For 12 crystals of space group R3m, we calculated the effective electron mass and band gap with PBEsol, using VASP. The results are collected in the table below.

```
crystal,electron mass (mₑ),band gap (eV)
B4Sb2AsP,0.317,0.42
CsRb7O4,0.335,0.54
Li3VTe3S,1.676,0.70
MgZn6O7,0.154,0.78
NaBiTe2,0.361,0.86
Mg5TeSeS3,0.220,1.11
ZnAlAsSe,0.110,1.33
Mg4PbTe4Se,0.654,1.35
ScAlIn2N4,0.373,1.53
ScCdPS,0.248,1.76
Mg3CdSiSnO8,0.290,1.85
ScGaN2,0.220,2.16
```

Of all the entries, ScGaN2 reaches the largest band gap (2.16 eV), while B4Sb2AsP has the smallest band gap (0.42 eV). We find no clear relation between the band gap and the effective electron mass in this table. Splitting the table, we find a mean band gap of 1.82 eV for the 3 crystals that contain scandium and of 0.99 eV for all others.